## Data for crystals that contain tin: calculated volume per atom and minimum optical phonon frequency

The table below lists the volume per atom and minimum optical phonon frequency of 8 crystals that contain tin. All values were calculated with HSEsol in the unnamed plane-wave code.

```
crystal                volume per atom (Å³)  min. optical phonon at Γ (cm⁻¹)
InAuSn (half-Heusler)                  23.6                           117.16
CdSnS2 (P4/mmm)                        21.5                            41.34
InCuSn (half-Heusler)                  20.9                           119.03
InNiSn (half-Heusler)                  18.8                           146.62
Ti3Sn (Cu3Au type)                     17.3                           133.55
Fe2PtSn (F-43m)                        14.8                           147.57
NiPd2Sn (P4/mmm)                       14.4                           113.98
Fe2CoSn (F-43m)                        13.4                          −272.51
```

In this table the minimum optical phonon frequency and the volume per atom show no clear relation to each other. Among these crystals the volume per atom is largest for InAuSn and smallest for Fe2CoSn, with values of 23.6 Å³ and 13.4 Å³. Of the crystals listed, 3 contain indium. Their mean volume per atom is 21.1 Å³, while that of the others is 16.3 Å³. The frequencies in this table follow the common convention that imaginary values are printed with a minus sign. Whenever one appears, the structure it belongs to is not stable in this form.